# Mean nearest-neighbour distance and formation energy of crystals that contain tungsten: calculated values

Using VASP and PBEsol, we determined the mean nearest-neighbour distance and formation energy of 12 crystals that contain tungsten. The table summarizes these results. The mean atomic mass in the table was obtained directly from the formula and not from the calculations.

<table>
<tr><th>crystal</th><th>mean atomic mass (u)</th><th>mean nearest-neighbour distance (Å)</th><th>formation energy (eV/atom)</th></tr>
<tr><td>W3Mo5N8 (P-3m1)</td><td>71.5</td><td>2.147</td><td>−0.56</td></tr>
<tr><td>W2Si3Ge (Pm)</td><td>87.4</td><td>2.595</td><td>−0.33</td></tr>
<tr><td>CrW2MoO12 (Amm2)</td><td>44.2</td><td>1.769</td><td>−1.94</td></tr>
<tr><td>ZrWO4 (Pc)</td><td>56.5</td><td>2.039</td><td>−2.60</td></tr>
<tr><td>TaRu6W (P4/mmm)</td><td>121.4</td><td>2.691</td><td>−0.10</td></tr>
<tr><td>PdWSi (P-62m)</td><td>106.1</td><td>2.419</td><td>−0.24</td></tr>
<tr><td>W2MoN3 (R3)</td><td>84.3</td><td>1.982</td><td>−0.26</td></tr>
<tr><td>TiW2N3 (I4/mmm)</td><td>76.3</td><td>2.087</td><td>−0.64</td></tr>
<tr><td>W5MoN6 (Imm2)</td><td>91.6</td><td>2.165</td><td>−0.34</td></tr>
<tr><td>RbW2O6 (Fd-3m)</td><td>61.0</td><td>2.076</td><td>−2.21</td></tr>
<tr><td>Ta7W (P2/m)</td><td>181.3</td><td>2.798</td><td>−0.01</td></tr>
<tr><td>WMo2 (Fmmm)</td><td>125.2</td><td>2.713</td><td>0.00</td></tr>
</table>

Crystals with a larger mean nearest-neighbour distance mostly showed a higher mean atomic mass as well. Against this tendency, the mean nearest-neighbour distance of W3Mo5N8 (2.147 Å) exceeded that of W2MoN3 (1.982 Å), while the mean atomic mass of W3Mo5N8, at 71.5 u, was lower than that of W2MoN3, at 84.3 u. The extremes of the mean nearest-neighbour distance were 2.798 Å for Ta7W and 1.769 Å for CrW2MoO12.